I calculated the density of states near the Fermi level and defect formation energy of 7 nitrogen vacancies with PBEsol, using Quantum ESPRESSO, and collect the results in the table below.

| crystal | crystal structure | defect | DOS within 0.4 eV of the Fermi level (states/eV per atom) | defect formation energy (eV) |
|---|---|---|---|---|
| Ti4NbN5 | C2/m | N vacancy (next to 1 Nb and 5 Ti), cell of 29 atoms | 0.427 | 2.7 |
| HfTi2CN2 | P3m1 | N vacancy (next to 3 Hf and 3 Ti), +2.4% biaxial strain in the (0001) plane, cell of 23 atoms | 0.335 | 3.0 |
| HfTiN2 | P-6m2 | N vacancy, cell of 35 atoms | 0.310 | 3.3 |
| Zr3HfN4 | C2/m | N vacancy (next to 2 Hf and 4 Zr), cell of 31 atoms | 0.323 | 3.5 |
| Hf3C2N | Immm | N vacancy, cell of 29 atoms | 0.191 | 3.7 |
| ZrHfN2 | P-3m1 | N vacancy (next to 3 Hf and 3 Zr), cell of 31 atoms | 0.302 | 3.8 |
| AlBAsN | Cm | N vacancy, cell of 35 atoms | 0.158 | 3.9 |

In this set, the density of states near the Fermi level is highest for the N vacancy in Ti4NbN5 and lowest for the N vacancy in AlBAsN, at 0.427 states/eV per atom and 0.158 states/eV per atom respectively. As a rule, though not without exception, a crystal with a higher defect formation energy has a lower density of states near the Fermi level here. An exception is the N vacancy in Zr3HfN4: its defect formation energy of 3.5 eV is higher than that of the N vacancy in HfTiN2 (3.3 eV), but its density of states near the Fermi level is higher, 0.323 states/eV per atom compared with 0.310 states/eV per atom. Each defect is treated as neutral, and atoms exchanged in forming it are referred to the pure elements.